**Calculated volume per atom and density of states near the Fermi level of crystals that contain carbon**

The table collects the calculated volume per atom and density of states near the Fermi level of 11 crystals that contain carbon, obtained with PBEsol as implemented in the unnamed plane-wave code.

\begin{tabular}{lrr}
\hline
crystal & volume per atom (Å³) & DOS within 0.2 eV of the Fermi level (states/eV per atom) \\
\hline
Y2C (R-3m) & 22.31 & 0.9 \\
La2C (R-3m) & 26.59 & 0.7 \\
VIn2CS (P-6m2) & 18.56 & 0.6 \\
Sc2Al2SiC2 (R3m) & 15.98 & 0.5 \\
ZrMo3CN3 (Amm2) & 10.43 & 0.5 \\
Th3B2C3 (P2/m) & 15.43 & 0.4 \\
ZrNbCN (I4\_1md) & 11.48 & 0.3 \\
Hf2Ta3C5 (Immm) & 11.40 & 0.3 \\
TiTaC2 (P4/mmm) & 10.46 & 0.3 \\
Ta2C (Pnnm) & 13.56 & 0.3 \\
GeC (Iba2) & 11.43 & 0.0 \\
\hline
\end{tabular}

Values of the volume per atom range from 10.43 Å³ for ZrMo3CN3 to 26.59 Å³ for La2C. A broad positive relation between density of states near the Fermi level and volume per atom is seen: the crystals with a higher density of states near the Fermi level mostly show a larger volume per atom. An exception to this tendency is provided by ZrMo3CN3 and ZrNbCN: ZrMo3CN3 has the higher density of states near the Fermi level of the two (0.5 states/eV per atom against 0.3 states/eV per atom), yet its volume per atom (10.43 Å³) is smaller than that of ZrNbCN (11.48 Å³). For the remaining crystals the mean volume per atom is 16.53 Å³, whereas for the 3 crystals that contain tantalum it is 11.81 Å³.